**Table of density, density of states near the Fermi level, formation energy and mean nearest-neighbour distance for crystals that contain germanium**

For 10 crystals that contain germanium I computed density, density of states near the Fermi level, formation energy and mean nearest-neighbour distance at the r2SCAN level in VASP 6.6.1. The table gives the values.

```
crystal	structure	density (g/cm³)	DOS within 0.2 eV of the Fermi level (states/eV per atom)	formation energy (eV/atom)	mean nearest-neighbour distance (Å)
Zr6NiGe2	P-62m	7.037	1.0	-0.6131	2.7664
In2GeS4	I-4m2	4.723	0.1	-0.4649	2.5495
Ge3C	P2_1/m	5.449	0.2	0.8455	2.1183
Ni2AgGe	Heusler	9.578	0.6	0.0425	2.5598
Co4SiGe	P-6m2	8.653	0.8	-0.0643	2.3028
TiWSi2Ge2	C2	8.189	0.3	-0.2129	2.5331
Fe4Co2SiGe	P-4m2	8.232	0.6	-0.2203	2.4283
CaGe2	rutile	3.136	0.3	0.0510	2.4416
Ti2WGe6	C222	8.545	0.3	-0.2344	2.6328
TiTa2Si3Ge3	C2	8.707	0.2	-0.3598	2.6071
```

The formation energy and the mean nearest-neighbour distance tend to move in opposite directions: a higher formation energy usually comes with a smaller mean nearest-neighbour distance. Ni2AgGe and Fe4Co2SiGe are an exception. Ni2AgGe has the higher formation energy (0.0425 eV/atom against -0.2203 eV/atom). Yet its mean nearest-neighbour distance is larger, at 2.5598 Å against 2.4283 Å.